We calculated the mean nearest-neighbour distance and density of 10 crystals that contain gallium with MACE-MPA-0, using MACE 0.3.16, and collect the results here. Unlike the other columns, the mean atomic mass is taken from the formula rather than calculated.

\begin{tabular}{lrrrr}
\hline
crystal & structure & mean atomic mass (u) & mean nearest-neighbour distance (Å) & density (g/cm³) \\
\hline
Sc3GaN4 & Pmmm & 32.6 & 2.21 & 4.9 \\
ScAlGa2N4 & Cmmm & 33.4 & 2.11 & 5.6 \\
AlGa4InN6 & Cm & 42.1 & 1.95 & 5.8 \\
AlGa3In2N6 & Pm & 45.8 & 1.97 & 5.9 \\
GaInO3 & I4/mcm & 46.5 & 2.01 & 6.9 \\
Y3ScGaInN6 & Cm & 48.4 & 2.26 & 6.1 \\
GaIn3N4 & Cm & 58.8 & 2.07 & 6.5 \\
Ga2InSbP2 & I-4m2 & 73.0 & 2.50 & 4.7 \\
Ga4InAs5 & I-4 & 76.8 & 2.51 & 5.1 \\
GaInSb2 & P4/mmm & 107.0 & 2.98 & 6.7 \\
\hline
\end{tabular}

Of all the crystals listed, GaInSb2 has the largest mean nearest-neighbour distance (2.98 Å) and AlGa4InN6 the smallest (1.95 Å). If you sort the crystals by mean atomic mass, the mean nearest-neighbour distance mostly increases along with it, though a few crystals break the pattern. Compare AlGa3In2N6 and Sc3GaN4. The mean atomic mass is higher for AlGa3In2N6 (45.8 u against 32.6 u), but the mean nearest-neighbour distance of AlGa3In2N6 is smaller (1.97 Å against 2.21 Å), contrary to the trend. Not every crystal here is known to be makeable. Calculations like these cannot show that, and some of the crystals exist only on paper.